Maximum atomic spin moment and band gap on the k-point mesh of crystals that contain oxygen

The table lists maximum atomic spin moment and band gap on the k-point mesh for 13 crystals that contain oxygen, calculated with PBE+U in VASP. A gap below 0.1 eV counts as zero.

```
crystal     structure  max. spin moment of an atom (μB)  gap on the k-point mesh (eV)
Ti2V6AgO13         P1                               2.5                          0.91
NaFeMo2O8        C2/c                               4.3                          2.64
LaCr3CdO7        Cmm2                               2.9                          0.78
Fe4Sb2O9           Cc                               3.8                          0.81
La2VFeO6       P2_1/c                               4.3                          1.28
MgFeMo2O8        C2/m                               3.8                          3.02
Ba3TiFe2O8       Ama2                               4.2                          1.99
Cr3PO7            R3m                               3.0                          0.89
Mg2FeMo2O8       Cmce                               3.7                          1.42
NbCoCuO4       P4_122                               2.7                          0.60
BaCo2B2O7          C2                               3.0                          1.58
LiNiAg2O3          P1                               1.3                          0.00
MnFeCO4          Pnma                               4.6                          2.42
```

- Band gap on the k-point mesh tends to be larger where maximum atomic spin moment is larger.
- One exception: the maximum atomic spin moment of Fe4Sb2O9 is larger than that of BaCo2B2O7, 3.8 μB against 3.0 μB, yet its band gap on the k-point mesh, 0.81 eV, is smaller than 1.58 eV.
- Maximum atomic spin moment averages 4.1 μB over the 7 crystals that contain iron and 2.6 μB over the remaining ones.

Whether each crystal can be made is not shown by calculations of this kind, and some are known only on paper.